### Table of density and shear modulus for crystals that contain carbon

This table holds 8 crystals that contain carbon. For each one it gives the density and shear modulus, as calculated with PET-MAD-S 1.6 in UPET.

```
crystal	structure	density (g/cm³)	shear modulus (GPa)
SiGe6Sn4C	Cm	5.489	37.3
Zr2Hf2C3N	R-3m	9.680	155.7
Ge2Sn3PbC2	R3m	6.727	15.8
Ta6CN5	P2/m	14.942	90.8
Si6SnC7	R3m	3.946	153.7
Zr3Hf3C4N2	P321	9.828	138.1
NbWAsC	Pmma	10.647	78.1
Zr2TaSiC4	P3m1	6.383	74.3
```

Ta6CN5 has the highest density in the table, 14.942 g/cm³. Si6SnC7 has the lowest, 3.946 g/cm³. Knowing the density of a crystal here does not tell us much about its shear modulus.